Screening of films with (100) faces by work function and surface energy

Using GPAW with PBEsol, we computed the work function and surface energy for a set of 19 films with (100) faces, listed in the table that follows.

| crystal | crystal structure | film | work function (eV) | surface energy (J/m²) |
|---|---|---|---|---|
| AlGa(100) | Cmmm | 6.1 Å | 4.47 | 0.8 |
| ZrSiSe(100) | P4/nmm | 12.6 Å | 4.57 | 1.7 |
| InTe(100) | C2/m | 11.5 Å | 4.33 | 0.5 |
| TaNbN2(100) | Imm2 | 8.7 Å | 4.86 | 3.6 |
| TaW(100) | C2/m | 6.4 Å | 4.11 | 3.9 |
| CoPdGe(100) | P4/nmm | 7.1 Å | 4.71 | 1.9 |
| TiW(100) | Cmmm | 7.8 Å | 3.86 | 2.8 |
| Ti2Cu(100) | I4/mmm | 4.3 Å | 3.81 | 2.3 |
| TiCd(100) | P4/nmm | 8.6 Å | 3.91 | 1.4 |
| Cu2GeSe3(100) | Imm2 | 8.0 Å | 5.05 | 0.4 |
| ZrVP(100) | Pnma | 13.1 Å | 4.61 | 2.6 |
| VNi3(100) | I4/mmm | 5.2 Å | 4.75 | 3.1 |
| AlNi(100) | C2/m | 10.7 Å | 4.55 | 2.1 |
| Al2Cu3(100) | C2/m | 3.5 Å | 4.32 | 1.6 |
| GeSn2C(100) | Pmn2_1 | 5.8 Å | 4.43 | 1.0 |
| CrSnO4(100) | Cmmm | 6.5 Å | 6.93 | 1.0 |
| Li2Au5(100) | C2/m | 4.7 Å | 4.93 | 0.9 |
| Ti2SeS(100) | Imm2 | 8.2 Å | 3.75 | 1.7 |
| Ti2CO2(100) | I-4m2 | 6.5 Å | 3.69 | 0.0 |

At the top of the range, the work function of CrSnO4(100) is largest, at 6.93 eV. At the bottom sits Ti2CO2(100), with 3.69 eV. Sorting by surface energy leaves the work function without a clear pattern.